## Formation energy and mean nearest-neighbour distance of crystals that contain zinc

Calculations with SevenNet-0 in SevenNet 0.13.0 provide the formation energy and mean nearest-neighbour distance of the 14 crystals that contain zinc shown in the table below. The mean atomic mass given in the table is not a result of the calculations but follows directly from the formula.

| crystal | structure | mean atomic mass (u) | formation energy (eV/atom) | mean nearest-neighbour distance (Å) |
|---|---|---|---|---|
| Zn2SiGeN4 | Pc | 36 | −0.53 | 1.8618 |
| MgZnO2 | Pm | 30 | −2.07 | 1.9935 |
| MgZn2O3 | P3m1 | 34 | −1.87 | 1.9993 |
| Mg2ZnO3 | P-6m2 | 27 | −2.26 | 2.0323 |
| CeZnCuO4 | I4mm | 48 | −1.87 | 2.0430 |
| MgZn2Cd3O6 | Cm | 49 | −1.45 | 2.0501 |
| Mg2ZnCdS2O2 | Pm | 40 | −1.41 | 2.1278 |
| CaZn3F8 | Pm-3m | 32 | −2.56 | 2.2272 |
| Zn2BeSe2S | P3m1 | 55 | −0.71 | 2.3403 |
| Zn3SeS2 | R3 | 57 | −0.77 | 2.3820 |
| ZnNi | CsCl type | 62 | −0.24 | 2.4995 |
| Y3ZnTlP4 | P-43m | 73 | −0.76 | 2.6437 |
| Zr3Hf2NbZn6 | Cmm2 | 93 | −0.15 | 2.7611 |
| ZnPb2Te3 | P-3m1 | 144 | −0.35 | 3.1034 |

At the extremes of the table are Zr3Hf2NbZn6, whose formation energy of −0.15 eV/atom is the highest formation energy listed, and CaZn3F8, whose formation energy of −2.56 eV/atom is the lowest formation energy. Crystals with a higher formation energy tend, on the whole, to have a higher mean atomic mass as well. One departure concerns Zn2SiGeN4 and MgZn2Cd3O6. With a formation energy of −0.53 eV/atom, Zn2SiGeN4 exceeds MgZn2Cd3O6 (−1.45 eV/atom), while its mean atomic mass, at 36 u, is lower than that of MgZn2Cd3O6, at 49 u. The 6 crystals that contain oxygen have a mean formation energy of −1.82 eV/atom, compared with −0.76 eV/atom for the remainder.